Calculations with PET-MAD-S 1.6 in UPET yield the mean nearest-neighbour distance, maximum zone-centre phonon frequency without LO shift, shear modulus and formation energy of the 10 crystals of space group Cm in the table.

```
crystal         mean nearest-neighbour distance (Å)  max. phonon at Γ, no LO shift (cm⁻¹)  shear modulus (GPa)  formation energy (eV/atom)
Y3Sc2AlN6                                     2.224                                   650               108.92                     -1.8517
Sc5InN6                                       2.141                                   640                67.67                     -1.7546
AlGaIn4P6                                     2.468                                   405                36.24                     -0.4404
GaIn3Sb2As2                                   2.601                                   236                24.57                     -0.2982
TaNbP2                                        2.491                                   456                93.30                     -0.7894
Al6GaAs6N                                     2.296                                   626                44.44                     -0.5927
Zr2Ta4WC7                                     2.229                                   639               151.22                     -0.7167
Al2GaIn3Sb3As3                                2.611                                   307                25.51                     -0.2738
Si8GeC3                                       1.948                                   787                56.78                      0.3881
Ti3SeS2                                       2.480                                   356                76.27                     -1.5398
```

The shear modulus and the formation energy tend to move in opposite directions across the table. The tendency does not hold for Zr2Ta4WC7 and Sc5InN6: the shear modulus of Zr2Ta4WC7 is higher (151.22 GPa against 67.67 GPa), but its formation energy, -0.7167 eV/atom, is higher than that of Sc5InN6, -1.7546 eV/atom. Among the crystals, 4 contain gallium. Their mean shear modulus is 32.69 GPa, that of the others 92.36 GPa. The shear modulus of Zr2Ta4WC7, 151.22 GPa, is the highest in the table, and that of GaIn3Sb2As2, 24.57 GPa, is the lowest.